### Calculated mean nearest-neighbour distance and density for crystals of four elements

This table holds calculated values of mean nearest-neighbour distance and density for 12 crystals of four elements. The calculations used PBEsol and were run in the unnamed code. Mean atomic masses are taken from the formulas and do not depend on the calculations.

```
crystal,mean atomic mass (u),mean nearest-neighbour distance (Å),density (g/cm³)
TaRuWMo (F-43m),140.45,2.716,15.12
ZrHf2CN2 (Imm2),81.37,2.258,11.41
LiCoIrSi (F-43m),71.54,2.425,10.83
NiPtSiGe (Pmn2_1),88.62,2.365,10.43
Ni2PtRuSi4 (Pm),65.73,2.332,8.38
BaCu2PbTe4 (Imma),122.75,2.740,7.09
Zn4Si3GeO12 (R3),30.52,1.831,5.83
Ga2In2Sb3P (Cm),95.67,2.552,5.45
MgZnCd2Te4 (I-4),103.11,2.698,5.30
SrMnSeO6 (P312),35.28,1.897,4.71
LiNbMnO4 (P4_322),31.25,1.927,4.60
KAs4IO6 (P6/mmm),46.81,2.076,4.22
```

Of all entries, BaCu2PbTe4 has the largest mean nearest-neighbour distance, 2.740 Å, and Zn4Si3GeO12 the smallest, 1.831 Å. The mean nearest-neighbour distance and the mean atomic mass tend to move together. Where the mean nearest-neighbour distance is larger, the mean atomic mass is mostly higher too. LiCoIrSi and ZrHf2CN2 go against this tendency. LiCoIrSi has the larger mean nearest-neighbour distance (2.425 Å against 2.258 Å), yet its mean atomic mass, 71.54 u, is lower than that of ZrHf2CN2, 81.37 u. These results say nothing about whether every crystal here can be made. Some of them exist only on paper.